For 9 crystals that contain palladium, the mean nearest-neighbour distance and density were calculated with PET-OMAD-S in UPET 0.3.1 and are given in the table. The mean atomic mass is not a calculated result but follows from the formula.

| crystal | structure | mean nearest-neighbour distance (Å) | mean atomic mass (u) | density (g/cm³) |
|---|---|---|---|---|
| Pd4TeSe7 | P3m1 | 2.53 | 92.2 | 7.8 |
| InPd2As | Pmn2_1 | 2.59 | 100.6 | 9.6 |
| Ti2TaPdSi4 | Pmmm | 2.54 | 61.9 | 7.1 |
| PdSe2 | CdI2 type | 2.52 | 88.1 | 7.7 |
| Ti2Pd | P4/nmm | 2.66 | 67.4 | 7.1 |
| In2Pd | antifluorite | 2.75 | 112.0 | 8.7 |
| Ca2MgPd2 | Immm | 2.81 | 63.5 | 4.8 |
| GaPd2 | Pnma | 2.54 | 94.2 | 10.9 |
| ZrPd4Si | P-6 | 2.57 | 90.8 | 9.9 |

Among the crystals listed, the mean nearest-neighbour distance is largest for Ca2MgPd2 at 2.81 Å and smallest for PdSe2 at 2.52 Å. For these crystals, the density shows no clear dependence on the mean nearest-neighbour distance. Pd4TeSe7 and GaPd2 have nearly the same mean nearest-neighbour distance (2.53 Å and 2.54 Å), but their density differs clearly (7.8 g/cm³ and 10.9 g/cm³).